# Lattice parameter c, formation energy and volume per atom of crystals of space group Pmmm that contain boron

Here are the calculated lattice parameter c, formation energy and volume per atom of 6 crystals of space group Pmmm that contain boron. Method: SevenNet-0, run in SevenNet. The mean atomic mass was not computed. It is taken from each formula.

| crystal | c (Å) | formation energy (eV/atom) | volume per atom (Å³) | mean atomic mass (u) |
|---|---|---|---|---|
| MgTiB4 | 5.259 | -0.62 | 8.900 | 19 |
| Ti2TaNbB8 | 6.547 | -0.95 | 8.920 | 38 |
| HfTiTaNbB8 | 6.668 | -0.92 | 9.241 | 49 |
| Hf2TaNbB8 | 6.809 | -0.88 | 9.614 | 60 |
| MgHfB4 | 5.365 | -0.60 | 9.835 | 41 |
| MgScB4 | 5.361 | -0.54 | 9.867 | 19 |

Crystals with a higher mean atomic mass mostly have a larger lattice parameter c as well. MgHfB4 and Ti2TaNbB8 break the trend. With 41 u, the mean atomic mass of MgHfB4 is higher than the 38 u of Ti2TaNbB8. The lattice parameter c of MgHfB4 is smaller, though: 5.365 Å against 6.547 Å. The lattice parameter c is largest for Hf2TaNbB8, with 6.809 Å, and smallest for MgTiB4, with 5.259 Å.